## Results for crystals of four elements: calculated mean nearest-neighbour distance and density

Calculations with PBEsol in VASP provided the mean nearest-neighbour distance and density of 8 crystals of four elements, which are presented in the following table.

| crystal | structure | mean nearest-neighbour distance (Å) | density (g/cm³) |
|---|---|---|---|
| MgBeGe2P4 | I-4 | 2.268 | 3.2 |
| Y2Sc4GaN7 | I4mm | 2.170 | 5.2 |
| HfSi5Ge3C3 | Pm | 2.048 | 5.2 |
| TiGe2SnO6 | P4mm | 1.974 | 5.3 |
| Ba2CaTi3O9 | Cmm2 | 2.047 | 5.4 |
| In6Sb3AsP2 | Pmm2 | 2.676 | 5.4 |
| Y2AlGaN4 | Cmmm | 2.097 | 5.6 |
| HfSnPb2O6 | Pmm2 | 2.131 | 9.7 |

The largest mean nearest-neighbour distance in the table belongs to In6Sb3AsP2, with 2.676 Å. At the other end of the range lies TiGe2SnO6, with 1.974 Å. Taken across the table, mean nearest-neighbour distance and density vary without any evident pattern between them.